# Crystals that contain gallium: band gaps

We calculated the band gaps of 8 crystals that contain gallium with LDA, using GPAW 26.7.0. The results are given in the table. We took the structures from earlier relaxations with PBE+D3(BJ). Unlike the other columns, the mean atomic mass comes from the formula, not from the calculations.

| crystal | structure | band gap (eV) | mean atomic mass (u) |
|---|---|---|---|
| Li2Ga2TeSe3 | P3m1 | 0.0 | 64.73 |
| GaB5P2N4 | P3m1 | 0.0 | 20.15 |
| Ga2In6Se5S3 | P3m1 | 0.2 | 82.46 |
| GaCuI2Br2 | C2/m | 0.0 | 91.15 |
| AlGaB2As2N2 | Pmm2 | 0.0 | 37.02 |
| Al3Ga5Se8 | P3m1 | 0.9 | 66.33 |
| Ga4TeSe3 | P3m1 | 0.3 | 80.43 |
| Ga8SeS7 | P3m1 | 1.3 | 53.82 |

We find no clear link between the mean atomic mass and the band gap here. The 5 crystals that contain selenium have a mean band gap of 0.5 eV. The others have a mean of 0.0 eV.